We ran M06-SX calculations in VASP 6.6.1 on 6 crystals that contain oxygen, and the table shows the resulting density and volume per atom. Note on the columns: the mean atomic mass follows from the formula alone and does not depend on the calculations.

| crystal | density (g/cm³) | volume per atom (Å³) | mean atomic mass (u) |
|---|---|---|---|
| HfO2 (P4_2/nmc) | 10.61 | 10.984 | 70.2 |
| ZrHf3O8 (I-42m) | 9.43 | 11.078 | 62.9 |
| CdO (CsCl type) | 8.80 | 12.109 | 64.2 |
| ZrHfO4 (I4_1/a) | 8.27 | 11.174 | 55.6 |
| Zr3HfO8 (I-42m) | 7.13 | 11.261 | 48.3 |
| ZrO2 (P4_2/nmc) | 6.01 | 11.348 | 41.1 |

- There is a general tendency for the volume per atom to be smaller in crystals whose density is higher, with some exceptions.
- One exception to this is CdO, which has a higher density than Zr3HfO8 (8.80 g/cm³ against 7.13 g/cm³), yet its volume per atom of 12.109 Å³ is larger than the 11.261 Å³ of Zr3HfO8.
- Although CdO has the larger volume per atom, it is the denser of the two because its atoms are heavier on average, with a mean atomic mass of 64.2 u against 48.3 u for Zr3HfO8. Since density is the mean atomic mass divided by the volume per atom, this is enough to explain the difference.
- Of all the crystals in the table, CdO has the largest volume per atom at 12.109 Å³, while HfO2 has the smallest at 10.984 Å³.